We collect here the volume per atom, Debye temperature and lattice parameter c of 9 crystals of space group C2/m that contain iridium. SevenNet-l3i5 calculations in SevenNet 0.13.0 provide every value.

```
crystal   volume per atom (Å³)  elastic Debye temperature (K)  c (Å)
Co4Ir                   11.675                          429.0   6.23
Co5Ir                   11.604                          417.1   7.24
CoRhIr2                 13.681                          358.9   4.67
NiPt2Ir2                14.417                          285.7   4.78
Cu2AgIr                 14.235                          276.4   5.05
AgIrRu2                 14.936                          248.6   4.76
IrGe                    16.209                          247.1   5.57
AgPt2Ir                 15.883                          216.2   5.01
CuIr                    14.183                          211.9   6.70
```

The Debye temperature and the volume per atom mostly move in opposite directions in this table. One exception involves AgIrRu2 and CuIr. Although AgIrRu2 has the higher Debye temperature, with 248.6 K against 211.9 K, its volume per atom of 14.936 Å³ is larger than that of CuIr, 14.183 Å³. Averaged over the 3 crystals that contain cobalt, the volume per atom comes to 12.320 Å³, compared with 14.977 Å³ for the rest. The volume per atom ranges from 11.604 Å³ for Co5Ir to 16.209 Å³ for IrGe.